### The minimum optical phonon frequency, band gap, effective electron mass and maximum zone-centre phonon frequency without LO shift of crystals that contain zinc

Using VASP, the minimum optical phonon frequency, band gap, effective electron mass and maximum zone-centre phonon frequency without LO shift of 8 crystals that contain zinc were calculated with rev-vdW-DF2. The results are set out in the table below.

| crystal | structure | min. optical phonon at Γ (cm⁻¹) | band gap (eV) | electron mass (mₑ) | max. phonon at Γ, no LO shift (cm⁻¹) |
|---|---|---|---|---|---|
| ZnCl2 | R-3m | 119.5 | 4.02 | 0.36 | 251.19 |
| ZnSnO2 | P2_1/m | 63.4 | 1.12 | 0.43 | 564.86 |
| MgZnCl4 | P-4m2 | 50.0 | 3.98 | 0.44 | 405.39 |
| Zn3CdCl8 | R-3m | 48.0 | 3.75 | 0.35 | 257.94 |
| ZnSn3O4 | P4mm | 30.0 | 1.22 | 0.57 | 540.42 |
| ZnCdSe2 | P-3m1 | 18.9 | 0.83 | 0.11 | 189.09 |
| ZnHgS2 | P-3m1 | 18.6 | 0.44 | 0.08 | 249.01 |
| CdZnS2 | P-3m1 | -54.1 | 1.23 | 0.24 | 307.22 |

Of all the crystals listed, ZnSn3O4 has the largest effective electron mass (0.57 mₑ) and ZnHgS2 the smallest (0.08 mₑ). There is a tendency for effective electron mass and maximum zone-centre phonon frequency without LO shift to go together: a larger effective electron mass generally comes with a higher maximum zone-centre phonon frequency without LO shift. The tendency has exceptions. One is ZnCl2, which has a larger effective electron mass than CdZnS2 (0.36 mₑ against 0.24 mₑ) but a maximum zone-centre phonon frequency without LO shift of 251.19 cm⁻¹, lower than the 307.22 cm⁻¹ of CdZnS2.

A negative entry in this table of phonon frequencies should be read as an imaginary frequency, and it indicates that the structure is unstable in this form.